A table of volume per atom and density for crystals that contain barium

This table gives calculated values of volume per atom and density for 10 crystals that contain barium. The calculations were done with LDA in ABINIT. Bear in mind that the mean atomic mass needs no calculation of this kind, since it comes straight from the formula.

```
crystal         structure  mean atomic mass (u)  volume per atom (Å³)  density (g/cm³)
BaBrF              P4/nmm                 78.74                 23.70              5.5
BaSi2           CdI2 type                 64.50                 23.93              4.5
BaF2             P6_3/mmc                 58.44                 15.77              6.2
BaRuO3   cubic perovskite                 57.28                 12.25              7.8
BaC2               I4/mmm                 53.78                 21.73              4.1
BaTiO3               Amm2                 46.64                 12.41              6.2
BaTiO3               P4mm                 46.64                 12.38              6.3
BaTiO3                R3m                 46.64                 12.42              6.2
BaH2             P6_3/mmc                 46.45                 15.80              4.9
BaLiF3   cubic perovskite                 40.25                 11.80              5.7
```

Of the crystals in the table, BaSi2 has the largest volume per atom, at 23.93 Å³, and BaLiF3 has the smallest, at 11.80 Å³. There is a tendency here: the larger the volume per atom, the lower the density. It does not hold for every pair. Compared with BaLiF3, BaF2 has the larger volume per atom (15.77 Å³ against 11.80 Å³), yet its density of 6.2 g/cm³ is higher than the 5.7 g/cm³ of BaLiF3. The mean atomic mass explains this result. For BaF2 it is 58.44 u, and for BaLiF3 it is 40.25 u. As density is mean atomic mass over volume per atom, the heavier atoms of BaF2 make it the denser crystal, despite its larger volume per atom. Among the crystals in the table, 4 contain oxygen. Their mean volume per atom is 12.37 Å³, whereas the mean for the others is 18.79 Å³.